The following table reports calculated values of the formation energy, mean nearest-neighbour distance and lattice parameter c for 8 crystals of space group P6_3/mcm, obtained at the r2SCAN level in the unnamed code.

| crystal | formation energy (eV/atom) | mean nearest-neighbour distance (Å) | c (Å) |
|---|---|---|---|
| Ta5C3 | 0.06 | 2.32 | 5.08 |
| Ti5Ge3 | -0.76 | 2.58 | 5.20 |
| Ta5Si3 | -0.54 | 2.60 | 5.24 |
| Ta5Ge3 | -0.31 | 2.63 | 5.30 |
| Zr5Sn3 | -0.65 | 2.91 | 5.80 |
| Lu5Sn3 | -0.76 | 3.03 | 6.36 |
| Th5Sb3 | -0.79 | 3.19 | 6.43 |
| Th5Sn3 | -0.57 | 3.22 | 6.48 |

The largest mean nearest-neighbour distance in the set belongs to Th5Sn3 (3.22 Å), and the smallest to Ta5C3 (2.32 Å). The lattice parameters c and the mean nearest-neighbour distances place the crystals in one and the same order. Replacing one element by the next heavier member of its group, as in Ta5C3 2.32 Å, Ta5Si3 2.60 Å, Ta5Ge3 2.63 Å, raises the mean nearest-neighbour distance each time.